Point defects in crystals that contain strontium: change in volume per atom, substitution energy, distance to the site's neighbours and gap between filled and empty levels

Below are change in volume per atom, substitution energy, distance to the site's neighbours and gap between filled and empty levels for 6 point defects in crystals that contain strontium. These are calculated values, obtained with PBE in GPAW.

| crystal | crystal structure | defect | change in volume (%) | substitution energy (eV) | mean distance to neighbours (Å) | gap between filled and empty levels (eV) |
|---|---|---|---|---|---|---|
| Sr3CdF8 | Pm-3m | Ca-doped, cell of 48 atoms | 0.2 | -5.3 | 2.4436 | 5.04 |
| SrC2 | I4/mmm | Ba-doped, cell of 24 atoms | 2.7 | 0.4 | 3.0243 | 1.70 |
| BaSrAl8 | C2/m | Zn-doped, cell of 30 atoms | -0.5 | -0.2 | 2.6494 | 0.00 |
| SrAlGaTe4 | I222 | Cs-doped, cell of 28 atoms | 4.5 | 2.2 | 3.7454 | 0.00 |
| BaSrF4 | R-3m | Ca-doped, cell of 24 atoms | -2.0 | 0.3 | 2.5000 | 6.39 |
| SrGe2 | CdI2 type | Ba-doped, cell of 27 atoms | 1.2 | 0.0 | 3.2185 | 0.00 |

In most cases, the crystal with the larger distance to the site's neighbours has the smaller gap between filled and empty levels. Ba-doped SrC2 and Zn-doped BaSrAl8 go against this tendency. Ba-doped SrC2 has the larger distance to the site's neighbours of the two (3.0243 Å against 2.6494 Å). Yet its gap between filled and empty levels is larger: 1.70 eV against 0.00 eV.